Calculated band gaps for crystals that contain sulfur

We use VASP to calculate, with rMS-RPBEl, the band gaps of 7 crystals that contain sulfur. The table collects the results. The structures come from an earlier relaxation with r2SCAN. The mean atomic mass does not come from the calculations. It follows from the formula.

```
crystal	structure	band gap (eV)	mean atomic mass (u)
SrNiS2O	Cmcm	0.00	45.3
SrPdS2O	Cmcm	0.00	54.8
Cu2PS4	I-42m	0.00	40.9
CuAg5As2S8	C2	0.55	63.1
SrPtS2O	Cmcm	0.40	72.6
CuAg2AsS4	I-4	0.53	60.3
Ag3AsS4	I-42m	0.71	65.8
```

If we take the 3 crystals that contain arsenic, their band gap averages 0.60 eV. The rest average 0.10 eV. On the whole, the crystals with the higher mean atomic mass also have the larger band gap. SrPtS2O and CuAg5As2S8 break the tendency. The mean atomic mass is higher for SrPtS2O (72.6 u, against 63.1 u), while the band gap is smaller for SrPtS2O (0.40 eV, against 0.55 eV).